### Table of crystals of space group R3m with elastic constant C11 and mean nearest-neighbour distance

We calculate elastic constant C11 and mean nearest-neighbour distance for 17 crystals of space group R3m with PET-MAD-S 1.6+D3(BJ), running UPET 0.3.1, and list the results below.

| crystal | C11 (GPa) | mean nearest-neighbour distance (Å) |
|---|---|---|
| ScAl2InN4 | 460.1 | 2.126 |
| YSc2InN4 | 363.2 | 2.288 |
| SiSnC2 | 350.2 | 1.947 |
| B7Sb4P3 | 278.9 | 2.067 |
| ZrSiC2 | 277.6 | 1.967 |
| GaIn4N5 | 242.6 | 2.086 |
| Al2CS | 231.3 | 2.026 |
| YInN2 | 191.7 | 2.189 |
| MoSeS | 189.6 | 2.447 |
| Al4SbAs3 | 118.0 | 2.472 |
| Al3GaBiAs3 | 110.7 | 2.477 |
| GaInS2 | 95.5 | 2.432 |
| AlGa4Sb5 | 94.7 | 2.644 |
| BaCaNCl | 88.5 | 2.663 |
| ZnHgSeS | 81.7 | 2.444 |
| CdHg4S5 | 78.4 | 2.548 |
| AgBiPCl | 74.6 | 2.729 |

- Among these crystals, AgBiPCl shows the largest mean nearest-neighbour distance (2.729 Å), while SiSnC2 shows the smallest (1.947 Å).
- The table shows the mean nearest-neighbour distance mostly running against the elastic constant C11: higher elastic constant C11, smaller mean nearest-neighbour distance.
- Compare YSc2InN4 with Al2CS: the elastic constant C11 of YSc2InN4 is higher (363.2 GPa against 231.3 GPa), and still its mean nearest-neighbour distance is larger, at 2.288 Å against 2.026 Å.

These results do not settle whether all the crystals can be made. A few of them exist only on paper.